Lattice parameter a and band gap across crystals of space group Pm-3m that contain oxygen

Let's look at 8 crystals of space group Pm-3m that contain oxygen. We use SIESTA with WC to calculate their lattice parameter a and band gap, and the table sums them up.

```
crystal  a (Å)  band gap (eV)
MgZn3O4   4.26            1.3
Mg3CdO4   4.42            1.1
Ca3SnO    4.78            0.0
Ca3PbO    4.81            0.0
Sr3SnO    5.09            0.0
Sr3PbO    5.12            0.0
SrPb3O4   5.19            0.0
Ba3SnO    5.41            0.0
```

If we scan the lattice parameter a column, Ba3SnO comes out on top and MgZn3O4 ends up at the bottom. The table shows a clear tendency. Crystals whose lattice parameter a is larger mostly have a band gap that is smaller.